The table covers 18 crystals that contain phosphorus. For each one it lists the minimum optical phonon frequency, elastic constant C13 and longitudinal speed of sound, as calculated in UPET with PET-OMat-S.

```
crystal,structure,min. optical phonon at Γ (cm⁻¹),C13 (GPa),longitudinal speed of sound (km/s)
CoPO4,P3_121,43,18,3.954
Ga4InSb4P,R3m,29,24,3.901
In7As5P2,R3m,26,27,4.122
Al3BiSbP,P3m1,38,27,4.497
Al2In5Sb2P5,R3m,26,30,4.527
AlIn4As2P3,R3m,34,30,4.610
Al4SbAs2P,R3m,47,34,5.640
In5As2P3,I-4m2,46,41,4.344
Ga2TlP3,I-4m2,50,46,4.587
AlIn2P2N,P3m1,61,47,5.333
LiZnPO4,I-4,168,56,5.563
InBPN,R3m,138,61,6.475
B4SbAs2P,P-42m,161,63,7.314
AlB2AsP2,I-4m2,159,74,8.221
Ni2AsP,P-6m2,122,108,5.576
NbCrW2P2,P4mm,101,115,5.752
Hf2PN,R-3m,110,122,5.409
Li2TaPO6,R-3,143,134,7.716
```

The highest elastic constant C13 in the table belongs to Li2TaPO6, at 134 GPa, and the lowest to CoPO4, at 18 GPa. On the whole, elastic constant C13 and longitudinal speed of sound move in the same direction here. Crystals with a higher elastic constant C13 mostly show a higher longitudinal speed of sound. Hf2PN and InBPN run against this: Hf2PN has the higher elastic constant C13 (122 GPa against 61 GPa), yet its longitudinal speed of sound is lower (5.409 km/s against 6.475 km/s). Here is a further case. Compare AlIn2P2N, whose elastic constant C13 is 47 GPa, with Al4SbAs2P, whose elastic constant C13 is 34 GPa. Although AlIn2P2N has the higher elastic constant C13, its longitudinal speed of sound of 5.333 km/s is lower than the 5.640 km/s found for Al4SbAs2P. It helps to group the crystals. Those that contain indium, 7 in all, have a mean elastic constant C13 of 37 GPa, while the others come to 72 GPa.